# Density, maximum zone-centre phonon frequency without LO shift and minimum optical phonon frequency of crystals of space group P4/mmm

The table lists the density, maximum zone-centre phonon frequency without LO shift and minimum optical phonon frequency of 7 crystals of space group P4/mmm. All values were calculated with MACE-MPA-0 in MACE 0.3.16.

| crystal | density (g/cm³) | max. phonon at Γ, no LO shift (cm⁻¹) | min. optical phonon at Γ (cm⁻¹) |
|---|---|---|---|
| TaW2Mo | 16.351 | 212.54 | 131.96 |
| NiW | 15.021 | 201.98 | 117.27 |
| Al2CoIr | 9.982 | 388.43 | 138.28 |
| BaIn2SnO6 | 6.496 | 642.01 | -195.70 |
| La2TiFeO6 | 6.417 | 603.78 | -100.76 |
| In2CdSiO6 | 6.311 | 952.06 | -368.89 |
| Ca2LiInO4 | 4.032 | 689.14 | -187.16 |

A higher maximum zone-centre phonon frequency without LO shift usually goes with a lower density here. This is a tendency, not a strict rule. TaW2Mo and NiW do not fit the tendency. The maximum zone-centre phonon frequency without LO shift is 212.54 cm⁻¹ for TaW2Mo and 201.98 cm⁻¹ for NiW. The density is 16.351 g/cm³ for TaW2Mo and 15.021 g/cm³ for NiW, so the density of TaW2Mo is higher. The highest maximum zone-centre phonon frequency without LO shift here is 952.06 cm⁻¹, for In2CdSiO6. The lowest is 201.98 cm⁻¹, for NiW. The mean maximum zone-centre phonon frequency without LO shift is 721.75 cm⁻¹ for the 4 crystals that contain oxygen. It is 267.65 cm⁻¹ for the remaining ones. Negative values in this table stand for imaginary phonon frequencies. An imaginary frequency means that the structure is not stable in this form.